# Calculated electronic permittivity, Young's modulus and Poisson's ratio of crystals that contain lithium

Listed below are the electronic permittivity, Young's modulus and Poisson's ratio of 9 crystals that contain lithium. All values were calculated at the PBE level, with VASP used throughout. No conclusion on whether each of these crystals can be made is drawn from calculations of this kind. Some exist only on paper.

| crystal | structure | electronic relative permittivity | Young's modulus (GPa) | Poisson's ratio |
|---|---|---|---|---|
| LiCl | wurtzite | 2.46 | 24.1 | 0.34 |
| LiScF4 | R-3m | 2.49 | 63.3 | 0.34 |
| Na3LiI4 | P-43m | 2.71 | 6.7 | 0.40 |
| NaLiBrCl | R3m | 2.90 | 29.4 | 0.30 |
| LiAgCl2 | Pmn2_1 | 3.06 | 16.2 | 0.39 |
| Li2NbPO6 | R3 | 4.15 | 111.2 | 0.30 |
| Li2BiAsO6 | R3 | 4.54 | 68.7 | 0.31 |
| LiTa2AgO6 | R3 | 5.71 | 149.6 | 0.28 |
| LiBeAs | P6_3/mmc | 11.05 | 85.5 | 0.21 |

A higher Poisson's ratio is, in most cases, accompanied by a lower Young's modulus. Li2BiAsO6 goes against this: its Poisson's ratio is higher than that of NaLiBrCl (0.31 against 0.30), yet its Young's modulus is higher (68.7 GPa against 29.4 GPa). The highest Poisson's ratio in the table is found for Na3LiI4 (0.40), and the lowest for LiBeAs (0.21).